Below, 6 single layers are compared by their band gap and maximum atomic spin moment, each calculated with r2SCAN as implemented in VASP 6.6.1.

```
crystal	band gap (eV)	max. spin moment of an atom (μB)
MnSb2F12	2.82	4.63
MnI2	2.16	4.49
Cr2I3Br3	1.60	3.14
FeCl2	0.00	3.61
CrSe2	0.00	2.84
Cr2PTe2	0.00	3.06
```

On average, the band gap comes to 0.53 eV for the 3 crystals that contain chromium and to 1.66 eV for the others. There is a general trend for the maximum atomic spin moment to be larger where the band gap is larger. Still, there are departures from the trend, such as Cr2I3Br3 and FeCl2. Here Cr2I3Br3 has the larger band gap, at 1.60 eV against 0.00 eV, while its maximum atomic spin moment is smaller, at 3.14 μB against 3.61 μB.